The table below lists the substitution energy and change in volume per atom of 19 point defects in crystals that contain silicon. All values were calculated with HSE06 in the unnamed code.

\begin{tabular}{lrrrr}
\hline
crystal & crystal structure & defect & substitution energy (eV) & change in volume (\%) \\
\hline
ZrSiO4 & I4\_1/amd & C-doped, cell of 36 atoms & 8.85 & 1.318 \\
TiSi2 & Fddd & Bi-doped, cell of 36 atoms & 6.42 & 4.007 \\
PtSi & Pnma & Bi-doped, cell of 32 atoms & 5.77 & 4.739 \\
Si2N2O & Cmc2\_1 & Mn-doped, cell of 40 atoms & 4.94 & 0.809 \\
NiSi & P2\_13 & Bi-doped, cell of 32 atoms & 3.04 & 7.211 \\
TiSi & Pnma & Cd-doped, cell of 32 atoms & 2.95 & 2.222 \\
Ti10Si3Ge3 & P-62m & Ni-doped, cell of 32 atoms & 2.10 & -0.324 \\
RuSi & CsCl type & In-doped, cell of 32 atoms & 2.08 & 1.976 \\
WSi2 & I4/mmm & Li-doped, cell of 27 atoms & 1.49 & 0.064 \\
ZnAg2SiO4 & Pc & Cd-doped, cell of 32 atoms & 1.12 & 2.214 \\
CdAg2SiS4 & Pmn2\_1 & Ge-doped, cell of 32 atoms & 1.02 & 0.823 \\
CuRh2Si & Heusler & Ru-doped, cell of 32 atoms & 0.90 & 0.007 \\
ZrNi2Si2 & I4/mmm & Cu-doped, cell of 25 atoms & 0.77 & 0.571 \\
AlCo2Si2 & P-3m1 & Ga-doped, cell of 45 atoms & 0.70 & 0.638 \\
HfNi2Si2 & I4/mmm & Ge-doped, cell of 45 atoms & 0.68 & 0.450 \\
NiSi2 & fluorite & Ag-doped, cell of 24 atoms & 0.59 & 0.531 \\
FeSi & CsCl type & Ga-doped, cell of 32 atoms & 0.53 & 0.576 \\
BaCuSi2P3 & P2\_1/m & Al-doped, cell of 28 atoms & 0.28 & 0.350 \\
Ti5Si3 & P6\_3/mcm & V-doped, cell of 48 atoms & -0.15 & -0.621 \\
\hline
\end{tabular}

The substitution energy ranges from -0.15 eV for V-doped Ti5Si3 to 8.85 eV for C-doped ZrSiO4. As a rule, though with some deviations, the crystals whose substitution energy is higher are also those whose change in volume per atom is larger.

Ni-doped Ti10Si3Ge3 and Ga-doped AlCo2Si2 do not follow the tendency. The substitution energy is 2.10 eV for Ni-doped Ti10Si3Ge3 and 0.70 eV for Ga-doped AlCo2Si2, so higher for Ni-doped Ti10Si3Ge3, while the change in volume per atom of Ni-doped Ti10Si3Ge3 (-0.324 %) is smaller than that of Ga-doped AlCo2Si2 (0.638 %). Another exception concerns Li-doped WSi2, whose substitution energy of 1.49 eV is higher than the 0.53 eV of Ga-doped FeSi, while its change in volume per atom of 0.064 % is nonetheless smaller than the 0.576 % of Ga-doped FeSi. The 3 crystals that contain oxygen have a mean substitution energy of 4.97 eV, while the remaining crystals have a mean of 1.82 eV.

Only neutral defects are considered, and the energies assume that atoms are exchanged with the pure elements.